Crystals that contain indium and their effective electron mass, effective hole mass and mean nearest-neighbour distance

PBE calculations performed in VASP provide the effective electron mass, effective hole mass and mean nearest-neighbour distance of the 10 crystals that contain indium collected here. The mean atomic mass is included for reference. It is derived from the formula rather than from the calculations. These calculations say nothing about whether all of the crystals can be made, and some exist only on paper.

| crystal | structure | mean atomic mass (u) | electron mass (mₑ) | hole mass (mₑ) | mean nearest-neighbour distance (Å) |
|---|---|---|---|---|---|
| Al3Ga2InSb6 | C2 | 88.81 | 0.03 | 0.06 | 2.71 |
| CsInCl2 | Cmcm | 79.66 | 0.88 | 0.73 | 3.17 |
| AlIn5P6 | P-4m2 | 65.58 | 0.07 | 0.15 | 2.53 |
| AlIn3P4 | P-43m | 61.92 | 0.09 | 0.21 | 2.47 |
| NaCaIn3P4 | P-43m | 59.05 | 0.07 | 0.21 | 2.67 |
| Y3Al2InN6 | P3m1 | 43.30 | 0.19 | 0.48 | 2.07 |
| Al3In4BN8 | Cm | 41.44 | 0.15 | 0.44 | 1.89 |
| Al3GaIn2N6 | Cm | 38.70 | 0.18 | 0.58 | 1.95 |
| Sc5InN6 | Cm | 35.30 | 0.55 | 0.42 | 2.15 |
| ScAl2InN4 | R3m | 33.72 | 0.57 | 0.69 | 2.15 |

Mean atomic mass and mean nearest-neighbour distance are positively correlated in this set: crystals whose mean atomic mass is higher mostly have a larger mean nearest-neighbour distance. This does not apply to every pair. Al3In4BN8 has a higher mean atomic mass than ScAl2InN4 (41.44 u and 33.72 u) and nevertheless a smaller mean nearest-neighbour distance (1.89 Å and 2.15 Å). The largest mean nearest-neighbour distance in the table belongs to CsInCl2 (3.17 Å), the smallest mean nearest-neighbour distance to Al3In4BN8 (1.89 Å).